**Densities of states near the Fermi level in a set of crystals that contain germanium**

This table covers densities of states near the Fermi level for 14 crystals that contain germanium. The numbers come from calculations. They were run in Quantum ESPRESSO with PBE. The crystal structures were relaxed beforehand with LDA. The atomic mass values are not results of the calculations. They follow from the composition in the formula.

```
crystal     structure  DOS within 0.2 eV of the Fermi level (states/eV per atom)  mean atomic mass (u)
Ge3Sn4C         P-43m                                                       0.10                 88.09
Ge9Pb             R3m                                                       0.08                 86.09
TiTaSiGe           Pm                                                       0.52                 82.38
ZrTiSi3Ge          C2                                                       0.34                 49.33
Si4Ge2SnC3        R3m                                                       0.13                 41.23
Pt4Si3Ge           Pm                                                       0.23                117.15
In2CdGeO6       P-6m2                                                       0.08                 51.07
Si5Ge2C3          R3m                                                       0.18                 32.17
InGeBiS4        I-4m2                                                       0.12                 74.95
Ni4Si3Ge           Pm                                                       0.26                 48.96
Ti4Ge3C         P-43m                                                       0.78                 52.67
Pd4Si3Ge           Pm                                                       0.27                 72.82
ZrTiSiGe           Pm                                                       0.27                 59.95
Ta4Ge3C         P-43m                                                       0.53                119.21
```

One element moves down its group in Ni4Si3Ge 0.26 states/eV per atom, Pd4Si3Ge 0.27 states/eV per atom, Pt4Si3Ge 0.23 states/eV per atom. The density of states near the Fermi level rises at some steps and falls at others. There is no clear trend between the mean atomic mass and the density of states near the Fermi level. High and low values are mixed. Pt4Si3Ge and Ta4Ge3C have nearly the same mean atomic mass: 117.15 u and 119.21 u. Their density of states near the Fermi level differs clearly: 0.23 states/eV per atom and 0.53 states/eV per atom.